The table lists elastic constant C11 and refractive index for 10 crystals of space group I-4, calculated with PBEsol in the unnamed code.

```json
[
  {"crystal": "LiAl2AgTe4", "C11 (GPa)": 52.0, "long-wavelength refractive index": 2.75},
  {"crystal": "BeTeO4", "C11 (GPa)": 54.1, "long-wavelength refractive index": 1.77},
  {"crystal": "NaCdAgSiS4", "C11 (GPa)": 65.0, "long-wavelength refractive index": 2.35},
  {"crystal": "LiAl2AgSe4", "C11 (GPa)": 65.7, "long-wavelength refractive index": 2.48},
  {"crystal": "Na2AlGaS4", "C11 (GPa)": 80.7, "long-wavelength refractive index": 2.11},
  {"crystal": "Mg2GeSnP4", "C11 (GPa)": 92.9, "long-wavelength refractive index": 3.10},
  {"crystal": "Al4GaP5", "C11 (GPa)": 139.5, "long-wavelength refractive index": 2.95},
  {"crystal": "LiAgB2O4", "C11 (GPa)": 303.1, "long-wavelength refractive index": 1.94},
  {"crystal": "Al4GaN5", "C11 (GPa)": 321.9, "long-wavelength refractive index": 2.20},
  {"crystal": "HfGe2SnO8", "C11 (GPa)": 390.1, "long-wavelength refractive index": 2.22}
]
```

A plot of elastic constant C11 against refractive index for these crystals would show scatter rather than a trend.